# Band gaps of crystals of four elements

For this exercise we computed the band gaps of 14 crystals of four elements with PBE+D3, using VASP 6.6.1, and collected the results in the following table. All calculations start from structures that were relaxed with r2SCAN in a previous step. The mean atomic mass is included for comparison. It follows from the formula rather than from any calculation.

```
crystal,structure,band gap (eV),mean atomic mass (u)
Li4SeSO8,P-1,4.58,19
Mg2ZnHgO4,Amm2,0.71,47
KAg2AsO4,I-42m,0.22,49
Mg2Cd3Sn3O8,C2,0.82,54
Ga4As2PN,R3m,0.00,59
Cd3Cu2Sn3O8,C2,0.41,59
Al2GaSbAs2,I-4m2,0.92,66
Al2Ga3InAs6,Pm,0.58,69
AlGaInAs3,Pm,0.43,73
Al2GaIn3As6,Pm,0.27,76
In4As2PN,R3m,0.00,82
AlIn2SbAs2,Imm2,0.00,88
AlGa2In3Sb6,C222,0.00,103
AlIn3Au2Sb6,C222,0.00,125
```

The 5 crystals that contain oxygen have a mean band gap of 1.35 eV, while the others average 0.24 eV. There is a general tendency in the table for the band gap to decrease as the mean atomic mass increases. You can see an exception in Al2GaSbAs2 and KAg2AsO4: Al2GaSbAs2 has the higher mean atomic mass of the two, 66 u compared with 49 u, and still its band gap (0.92 eV) is larger than that of KAg2AsO4 (0.22 eV).